A table of crystals of three elements with their band gap and net spin moment per atom

We calculated the band gap and net spin moment per atom of 10 crystals of three elements with PBEsol+U in VASP 6.6.1, and the table collects the results. A relaxation with PBE preceded these calculations and fixed the structures.

| crystal | structure | band gap (eV) | net moment per atom (μB) |
|---|---|---|---|
| TiMnO3 | R-3 | 2.62 | 0.0 |
| CdCo2O3 | C2/m | 0.31 | 0.0 |
| VWO4 | Cmmm | 0.00 | 0.0 |
| K2NiF4 | I4/mmm | 5.35 | 0.0 |
| Zn5CuO6 | Cm | 0.00 | 0.1 |
| TiVO4 | I-4m2 | 0.00 | 0.2 |
| IrMoO4 | Cmmm | 0.00 | 0.2 |
| VNCl | Cmmm | 0.00 | 0.3 |
| TiCoO3 | R-3 | 2.08 | 0.6 |
| LiCoF4 | P2_1/c | 2.14 | 0.7 |

The net spin moment per atom and the band gap vary here without a clear connection. The 3 crystals that contain vanadium have a mean band gap of 0.00 eV, the others one of 1.79 eV.